The table below lists the minimum direct gaps of 12 crystals that contain germanium, as calculated with PBEsol in VASP 6.6.1. Prior to these calculations, the crystal structures had been relaxed with PBE. The mean atomic mass listed in the table is not a result of the calculations but follows directly from the chemical formula.

| crystal | structure | minimum direct gap (eV) | mean atomic mass (u) |
|---|---|---|---|
| Si2GeSnO8 | Pm | 1.96 | 31.29 |
| Al2SiGeO7 | Cm | 3.41 | 24.24 |
| Si3Ge | P3 | 0.59 | 39.22 |
| SiGe | zinc blende | 1.27 | 50.36 |
| Si4GeC5 | R3m | 3.15 | 24.50 |
| Ge3N4 | P31c | 1.96 | 39.13 |
| GeSnTe2 | R-3m | 0.24 | 111.63 |
| ZrGe2N4 | R3m | 0.75 | 41.79 |
| Si3Ge3N8 | R-3m | 2.60 | 29.59 |
| ZrGeO4 | P2/c | 3.37 | 37.98 |
| GeO2 | P4_12_12 | 3.04 | 34.88 |
| Ti2GeO6 | C2 | 3.72 | 29.37 |

- Of the crystals in the table, Ti2GeO6 has the largest minimum direct gap, at 3.72 eV, and GeSnTe2 the smallest, at 0.24 eV.
- Crystals with a larger minimum direct gap tend to have a lower mean atomic mass, although the relation is not strict.
- This does not hold for ZrGeO4 and Si3Ge3N8. The minimum direct gap is 3.37 eV for ZrGeO4 and 2.60 eV for Si3Ge3N8, while the mean atomic mass is 37.98 u and 29.59 u, so the mean atomic mass of ZrGeO4 is higher.